## Computed maximum shift of a host atom and density of states near the Fermi level for a set of silicon vacancies

For each of 13 silicon vacancies, the maximum shift of a host atom and density of states near the Fermi level were calculated using PBEsol as implemented in the unnamed plane-wave code, and the results are collected in the following table.

```
crystal     crystal structure                                                     defect  max. shift of a host atom (Å)  DOS within 0.4 eV of the Fermi level (states/eV per atom)
Si4C                     C2/m                 Si vacancy (site 2 of 4), cell of 29 atoms                            0.7                                                      0.159
PdPt5Si5Ge               P4mm                 Si vacancy (site 3 of 5), cell of 47 atoms                            0.1                                                      0.163
Co7RuSi8                   R3                 Si vacancy (site 4 of 4), cell of 31 atoms                            0.1                                                      0.698
CoSi2                fluorite                               Si vacancy, cell of 23 atoms                            0.0                                                      0.439
PdSi                     Pnma                               Si vacancy, cell of 31 atoms                            0.1                                                      0.251
Si3GeSn                   R3m                 Si vacancy (site 5 of 6), cell of 29 atoms                            0.6                                                      0.225
TiTaSi4                  Amm2                 Si vacancy (site 2 of 4), cell of 29 atoms                            0.3                                                      0.324
Si3Sn                    R-3m                Si vacancy (next to 4 Si), cell of 31 atoms                            0.6                                                      0.181
TiFe4Si3               P4/mmm                 Si vacancy (site 3 of 3), cell of 31 atoms                            0.1                                                      0.635
ThSiS                  I4/mmm                               Si vacancy, cell of 29 atoms                            0.2                                                      0.299
W2MoSi4Ge2                 Cm  Si vacancy (next to 2 Ge, 3 Si and 5 W), cell of 26 atoms                            0.1                                                      0.350
Si3C                       Pm                 Si vacancy (site 2 of 9), cell of 23 atoms                            1.1                                                      0.191
Si7C                     C2/m                 Si vacancy (site 1 of 7), cell of 31 atoms                            0.6                                                      0.151
```

As a rule, though not in every case, the density of states near the Fermi level is lower for crystals whose maximum shift of a host atom is larger. A comparison of the Si vacancy in TiTaSi4 and the Si vacancy in PdPt5Si5Ge runs against this tendency. The Si vacancy in TiTaSi4 has the larger maximum shift of a host atom of the two (0.3 Å against 0.1 Å), while its density of states near the Fermi level (0.324 states/eV per atom) is higher than that of the Si vacancy in PdPt5Si5Ge (0.163 states/eV per atom). The density of states near the Fermi level ranges from 0.151 states/eV per atom for the Si vacancy in Si7C to 0.698 states/eV per atom for the Si vacancy in Co7RuSi8.